### Table of band gaps for crystals that contain barium

The table below lists the band gaps of 13 crystals that contain barium, as calculated with PBEsol in CP2K. The crystal structures had been relaxed with PBE before these calculations. The column with the mean atomic mass requires no calculation, since it is determined by the formula alone.

| crystal | structure | mean atomic mass (u) | band gap (eV) |
|---|---|---|---|
| BaSrZrHfO6 | F-43m | 59.1 | 3.381 |
| BaSrMgWO6 | F-43m | 52.9 | 2.819 |
| Ba2YTaO6 | Fm-3m | 64.1 | 3.366 |
| BaSrMgTeO6 | F-43m | 47.3 | 1.555 |
| Ba2MgTeO6 | Fm-3m | 52.3 | 1.648 |
| Ba2MoPbO6 | P4/mmm | 67.4 | 0.000 |
| Ba2TiNbO6 | P4/mmm | 51.1 | 0.000 |
| BaZrAl2O6 | R32 | 37.9 | 3.093 |
| BaSrZr2S6 | P-6m2 | 60.0 | 0.000 |
| Ba2CaTi3O9 | Amm2 | 40.2 | 2.211 |
| Ba2TiSnO6 | Pmm2 | 53.7 | 1.712 |
| BaTiO3 | R3m | 46.6 | 2.560 |
| BaZrO3 | I4/mcm | 55.3 | 3.001 |

For this set, the band gap and the mean atomic mass appear to be unrelated. Some of these crystals exist only on paper, and calculations of this kind do not show whether all of them can be made.